## Comparing minimum direct gaps in crystals that contain oxygen

The table below collects the minimum direct gaps for 14 crystals that contain oxygen, computed with PBE in Quantum ESPRESSO 7.5. One column doesn't come from the calculations at all. The mean atomic mass follows directly from each formula. So keep in mind that some of these crystals exist only on paper. Calculations of this kind cannot say whether all of them can be made.

| crystal | structure | mean atomic mass (u) | minimum direct gap (eV) |
|---|---|---|---|
| TiSiO4 | Pnc2 | 23 | 2.7 |
| SiGe3O8 | C2/m | 31 | 1.9 |
| Mg5HgO6 | C2/m | 35 | 1.9 |
| CuScO2 | R-3m | 35 | 2.2 |
| MgSnO3 | I4/mcm | 38 | 1.7 |
| Li2TaNbO6 | Pmm2 | 38 | 2.1 |
| TiSn3O8 | Immm | 44 | 1.7 |
| SrZrO3 | Imma | 45 | 3.7 |
| Mg2HfSn2O8 | C2/m | 46 | 2.3 |
| AlGa3Ag4O8 | P-3m1 | 50 | 1.8 |
| W2MoO9 | P-3m1 | 51 | 0.6 |
| Zr2SeO3 | Pmm2 | 52 | 1.6 |
| La2LuYO6 | P2_1/c | 64 | 4.5 |
| Ti2SnPb3O9 | P4/mmm | 65 | 1.8 |

Nothing in the table has a minimum direct gap above that of La2LuYO6, 4.5 eV, or below that of W2MoO9, 0.6 eV. Knowing the minimum direct gap of one of these crystals wouldn't let us guess its mean atomic mass with any confidence.